## Elastic constant C12, Debye temperature and density of crystals of three elements

To get a feel for how such data can be read, we start from a table of 6 crystals of three elements. Their elastic constant C12, Debye temperature and density were calculated with MACE-MPA-0 in MACE.

| crystal | C12 (GPa) | elastic Debye temperature (K) | density (g/cm³) |
|---|---|---|---|
| AlPd2Si2 (P-3m1) | 122.12 | 223.39 | 6.286 |
| Y2Sc2O (P4/mmm) | 49.52 | 389.74 | 4.304 |
| Ti2Co3Ir3 (R-3m) | 159.99 | 416.51 | 13.207 |
| CoNi2Cu (R3m) | 136.34 | 460.17 | 8.923 |
| SrHfO3 (cubic perovskite) | 79.19 | 500.80 | 7.348 |
| WTeO6 (P4/mmm) | 7.38 | 587.96 | 5.953 |

If we sort the table by elastic constant C12, Ti2Co3Ir3 comes out on top with 159.99 GPa, and WTeO6 sits at the bottom with 7.38 GPa. The density and the elastic constant C12 generally go up together here: where the density is higher, the elastic constant C12 is usually higher too. Not every pair follows the trend, however. SrHfO3 has a higher density than AlPd2Si2, with 7.348 g/cm³ compared with 6.286 g/cm³, but its elastic constant C12 of 79.19 GPa is lower than the 122.12 GPa of AlPd2Si2. The mean elastic constant C12 is 45.36 GPa for the 3 crystals that contain oxygen and 139.48 GPa for the crystals that remain.